Here are 11 crystals of two elements with their volumes per atom. These values come from PBEsol calculations run in SIESTA 5.4.2. Only the mean atomic mass is not a result of the calculations, since it is just the formula weight divided by the number of atoms.

| crystal | structure | mean atomic mass (u) | volume per atom (Å³) |
|---|---|---|---|
| WB2 | P6/mmm | 68 | 8.82 |
| CoO | rock salt | 37 | 9.12 |
| SiC | P6_3mc | 20 | 10.49 |
| CdO2 | CdI2 type | 48 | 11.61 |
| MnPd | P4/mmm | 81 | 14.50 |
| MoGe2 | I4/mmm | 80 | 14.66 |
| NbRu | P4/mmm | 97 | 15.63 |
| GaP | wurtzite | 50 | 20.24 |
| MgTe | NiAs type | 76 | 26.39 |
| GaSb | zinc blende | 96 | 28.62 |
| PbTe | rock salt | 167 | 33.73 |

The largest volume per atom in the table belongs to PbTe (33.73 Å³). The smallest belongs to WB2 (8.82 Å³). There is a general tendency for the volume per atom to be larger when the mean atomic mass is higher, but it is a tendency, not a strict rule. MnPd and GaP go against the trend. The mean atomic mass is higher for MnPd (81 u versus 50 u), but the volume per atom of MnPd (14.50 Å³) is smaller than that of GaP (20.24 Å³). WB2 and SiC are also an exception. The mean atomic mass of WB2 (68 u) is higher than that of SiC (20 u), and still the volume per atom of WB2 (8.82 Å³) is smaller than the 10.49 Å³ of SiC. Although NbRu and GaSb nearly match in mean atomic mass (97 u, 96 u), their volume per atom values of 15.63 Å³ and 28.62 Å³ are clearly apart.